Results of a calculation of surface energy and mean nearest-neighbour distance for films that contain hafnium

The following table gives calculated values of surface energy and mean nearest-neighbour distance for 10 films that contain hafnium. The calculations were carried out in MACE at the MACE-MPA-0 level.

```
crystal            crystal structure    film  surface energy (J/m²)  mean nearest-neighbour distance (Å)
HfTaNbC3(11-20)                 P3m1   8.0 Å                   2.87                                 2.17
ZrHfTi4N6(100)                  C2/m  13.8 Å                   2.55                                 2.12
HfTi5N6(100)                    C2/m  13.5 Å                   2.52                                 2.08
HfNbCN(11-20)                    R3m   9.6 Å                   2.51                                 2.15
ZrHfCO(11-20)                    R3m   6.5 Å                   2.08                                 2.16
Hf2CoAuSn2(11-20)                R3m   8.8 Å                   1.46                                 2.60
Y2Hf2O7(010)                    C2/m  14.1 Å                   1.28                                 2.02
Y2HfSiO7(010)                     Cm   9.2 Å                   1.18                                 1.86
ThHfSi2O8(100)                 I-4m2  10.3 Å                   0.71                                 1.74
ZrHf3O8(100)                    Cmmm   6.8 Å                   0.69                                 2.00
```

Of all the crystals listed, HfTaNbC3(11-20) shows the highest surface energy (2.87 J/m²) and ZrHf3O8(100) the lowest (0.69 J/m²). As a rule, though not without exceptions, the crystals with a higher surface energy are also those with a larger mean nearest-neighbour distance. One pair that departs from this trend is ZrHfTi4N6(100) and Hf2CoAuSn2(11-20). Although the surface energy of ZrHfTi4N6(100) is higher (2.55 J/m² compared with 1.46 J/m²), its mean nearest-neighbour distance of 2.12 Å is smaller than the 2.60 Å found for Hf2CoAuSn2(11-20). If only the 5 crystals that contain oxygen are considered, the average surface energy is 1.19 J/m², whereas the other crystals give an average of 2.38 J/m².